## Maximum atomic spin moment and substitution energy of point defects in crystals that contain sulfur

For 9 point defects in crystals that contain sulfur I ran rev-vdW-DF2 calculations in VASP to get the maximum atomic spin moment and substitution energy. The values are in the table.

\begin{tabular}{lrrrr}
\hline
crystal & crystal structure & defect & max. spin moment of an atom (μB) & substitution energy (eV) \\
\hline
MoSeS & P-6m2 & Fe-doped, cell of 24 atoms & 1.77 & 2.2 \\
HfSnSe2S2 & P3m1 & Fe-doped, cell of 24 atoms & 1.64 & 0.5 \\
NbW2MoS8 & Pmm2 & Fe-doped, cell of 24 atoms & 1.36 & 2.5 \\
NbMoSe3S & P3m1 & Fe-doped, cell of 36 atoms & 1.03 & 2.1 \\
VSnSe2S2 & P-3m1 & Al-doped, cell of 24 atoms & 0.98 & -1.5 \\
NbVSe2S2 & P3m1 & As-doped, cell of 24 atoms & 0.72 & 1.1 \\
SnS2 & CdI2 type & N-doped, cell of 27 atoms & 0.51 & 2.9 \\
SbSI & Pnma & Se-doped, cell of 24 atoms & 0.30 & 1.7 \\
Sn2SeS3 & P3m1 & As-doped, cell of 36 atoms & 0.21 & 2.0 \\
\hline
\end{tabular}

I get the lowest substitution energy for Al-doped VSnSe2S2 (-1.5 eV) and the highest substitution energy for N-doped SnS2 (2.9 eV). In these crystals the substitution energy and the maximum atomic spin moment look unrelated. Taking only the 6 crystals that contain selenium, I get a mean substitution energy of 1.1 eV. The others give 2.4 eV.